Calculated values of mean nearest-neighbour distance, maximum zone-centre phonon frequency without LO shift, density and minimum optical phonon frequency: crystals of space group Pmm2

This entry collects mean nearest-neighbour distance, maximum zone-centre phonon frequency without LO shift, density and minimum optical phonon frequency for 13 crystals of space group Pmm2. The values come from PET-OMat-S calculations carried out in UPET.

| crystal | mean nearest-neighbour distance (Å) | max. phonon at Γ, no LO shift (cm⁻¹) | density (g/cm³) | min. optical phonon at Γ (cm⁻¹) |
|---|---|---|---|---|
| HfW2SiO10 | 1.8389 | 961.6 | 6.75 | -454.03 |
| ScTaPb2O6 | 2.0604 | 721.3 | 8.61 | -65.16 |
| Hf2TiVO8 | 1.9812 | 679.4 | 6.26 | -249.02 |
| Zr2HfSnO8 | 2.0625 | 653.4 | 7.24 | -65.34 |
| Al12CuIr3 | 2.5148 | 432.9 | 6.40 | -56.61 |
| ZrTi2CoSi4 | 2.4573 | 393.4 | 4.93 | 31.88 |
| Al4Co2RhRu | 2.4998 | 379.3 | 7.07 | 72.60 |
| Pt2SiGe | 2.5336 | 340.8 | 11.80 | 40.00 |
| Nb3Cr3Ga2 | 2.4843 | 302.4 | 7.90 | 111.06 |
| MnFe2Co3Ni6 | 2.4771 | 279.4 | 8.69 | 114.47 |
| In2Co3Pd3Bi2 | 2.5600 | 242.3 | 10.16 | 27.42 |
| CuIrMo2 | 2.7049 | 238.4 | 12.86 | 103.29 |
| MnCo2Pt | 2.5064 | 236.2 | 11.96 | 111.46 |

Where the maximum zone-centre phonon frequency without LO shift is higher, the minimum optical phonon frequency is usually lower, although the relation is not strict. The tendency does not hold for Al4Co2RhRu and In2Co3Pd3Bi2. Although Al4Co2RhRu has a higher maximum zone-centre phonon frequency without LO shift (379.3 cm⁻¹, against 242.3 cm⁻¹ for In2Co3Pd3Bi2), its minimum optical phonon frequency of 72.60 cm⁻¹ is higher than the 27.42 cm⁻¹ of In2Co3Pd3Bi2.

MnFe2Co3Ni6 and CuIrMo2 also run against the trend: MnFe2Co3Ni6 has the higher maximum zone-centre phonon frequency without LO shift (279.4 cm⁻¹ against 238.4 cm⁻¹), yet its minimum optical phonon frequency of 114.47 cm⁻¹ is higher than that of CuIrMo2 (103.29 cm⁻¹). The minimum optical phonon frequency is highest for MnFe2Co3Ni6, at 114.47 cm⁻¹, and lowest for HfW2SiO10, at -454.03 cm⁻¹. Where a phonon frequency is shown with a minus sign, it is imaginary, and the structure cannot be regarded as stable in this form.